Here we collect calculated Debye temperature, mean nearest-neighbour distance, formation energy and effective electron mass for 16 crystals that contain cadmium. The calculations used PBEsol and were run in VASP.

```
crystal	elastic Debye temperature (K)	mean nearest-neighbour distance (Å)	formation energy (eV/atom)	electron mass (mₑ)
MgZn4CdO6 (P2/m)	474.35	2.137	-1.5308	0.184
Mg3CdO4 (P3m1)	427.20	1.995	-2.2554	0.314
Be3CdSeS3 (R3m)	419.67	2.169	-0.7901	0.388
TiCdN2 (I-42d)	398.13	2.002	-0.7645	0.673
MgZn3Cd2O6 (P31m)	330.64	1.996	-1.5129	0.133
Zn2CdS3 (I-4m2)	296.64	2.362	-0.7356	0.149
KCdP (P4/nmm)	249.04	2.914	-0.3542	0.108
CdPb3F8 (Pm-3m)	240.86	2.425	-2.3049	1.540
ZnCdSe4 (P2_1/c)	235.27	2.483	-0.3249	0.275
Cd3HgS4 (P-4m2)	201.86	2.529	-0.5060	0.072
GaInCdSe4 (P222)	198.38	2.486	-0.5496	0.117
MgCd4Se5 (I-4m2)	189.67	2.617	-0.6891	0.083
Mg2Zn2CdTe5 (Imm2)	189.30	2.716	-0.5502	0.114
Na2CdSe2 (Ibam)	172.95	2.746	-0.8461	0.167
MgZnCd3Te5 (R3m)	171.84	2.749	-0.4580	0.083
Mg2Cd4Te5Se (Pmm2)	168.51	2.760	-0.5482	0.102
```

Looking at the Debye temperature column, the largest value is 474.35 K for MgZn4CdO6 and the smallest is 168.51 K for Mg2Cd4Te5Se. Crystals with a higher Debye temperature mostly have a smaller mean nearest-neighbour distance, though this is a tendency and not a strict rule. KCdP and MgCd4Se5 go against this trend. KCdP has the higher Debye temperature of the two (249.04 K against 189.67 K), yet its mean nearest-neighbour distance (2.914 Å) is larger than that of MgCd4Se5 (2.617 Å). If we separate out the 3 crystals that contain oxygen, their mean Debye temperature comes to 410.73 K, against 240.93 K for the rest.